## Density of states near the Fermi level and mean nearest-neighbour distance for crystals that contain zirconium

This memo covers 12 crystals that contain zirconium. Their density of states near the Fermi level and mean nearest-neighbour distance were calculated with Quantum ESPRESSO using WC, and the results are tabulated below.

| crystal | structure | DOS within 0.2 eV of the Fermi level (states/eV per atom) | mean nearest-neighbour distance (Å) |
|---|---|---|---|
| ZrWC | P3m1 | 0.56 | 2.18 |
| ZrW2 | cubic Laves | 0.44 | 2.84 |
| ZrAl3 | Cu3Au type | 0.44 | 2.88 |
| ZrNbCN | P4/mmm | 0.36 | 2.24 |
| ZrWN | P3m1 | 0.32 | 2.16 |
| Zr4CN3 | P4/mmm | 0.32 | 2.29 |
| ZrRu | CsCl type | 0.31 | 2.80 |
| ZrCo2Sn | Heusler | 0.30 | 2.69 |
| ZrTaC2 | P4/mmm | 0.29 | 2.27 |
| ZrOs | CsCl type | 0.21 | 2.82 |
| ZrTiSe4 | P-4m2 | 0.13 | 2.62 |
| ZrRu2Sn | Heusler | 0.11 | 2.77 |

The density of states near the Fermi level ranges from 0.11 states/eV per atom for ZrRu2Sn to 0.56 states/eV per atom for ZrWC. In this table there is no clear relationship between mean nearest-neighbour distance and density of states near the Fermi level. ZrW2 and ZrOs have nearly the same mean nearest-neighbour distance (2.84 Å and 2.82 Å) but clearly different densities of states near the Fermi level (0.44 states/eV per atom and 0.21 states/eV per atom). Splitting the table, the 3 crystals that contain tungsten give a mean density of states near the Fermi level of 0.44 states/eV per atom and the others 0.27 states/eV per atom.